For 8 point defects in crystals that contain antimony, we calculated the substitution energy, distance to the site's neighbours and change in volume per atom with MACE-MPA-0 in MACE, and the results are gathered in the table below.

```
crystal      crystal structure                      defect  substitution energy (eV)  mean distance to neighbours (Å)  change in volume (%)
AlGa3Sb2As2              P-4m2  Pb-doped, cell of 32 atoms                     0.985                             2.89                 1.873
AlGa3Sb4                 P-43m  Sn-doped, cell of 32 atoms                     0.497                             2.84                 1.197
Al4GaSb4P                  R3m  Ge-doped, cell of 40 atoms                     0.941                             2.74                 1.108
AlIn5Sb6                    Cm  Zn-doped, cell of 24 atoms                     0.041                             2.69                −1.783
Ga3Sb2As                    Pm  Ge-doped, cell of 24 atoms                     0.746                             2.68                 0.157
Al3Ga4Sb7                   Cm  As-doped, cell of 42 atoms                    −0.431                             2.53                −1.236
VCoSb             half-Heusler  Ta-doped, cell of 24 atoms                    −0.074                             2.52                 1.190
InSb               zinc blende  Co-doped, cell of 32 atoms                     1.372                             2.47                −3.100
```

There is a general tendency for the change in volume per atom to be larger in crystals whose distance to the site's neighbours is larger. Not every pair follows this. Although Zn-doped AlIn5Sb6 has a larger distance to the site's neighbours than Ta-doped VCoSb (2.69 Å against 2.52 Å), its change in volume per atom is smaller (−1.783 % against 1.190 %). We treat the defects as neutral, and we take the pure elements as the reservoir for atoms that are added or removed.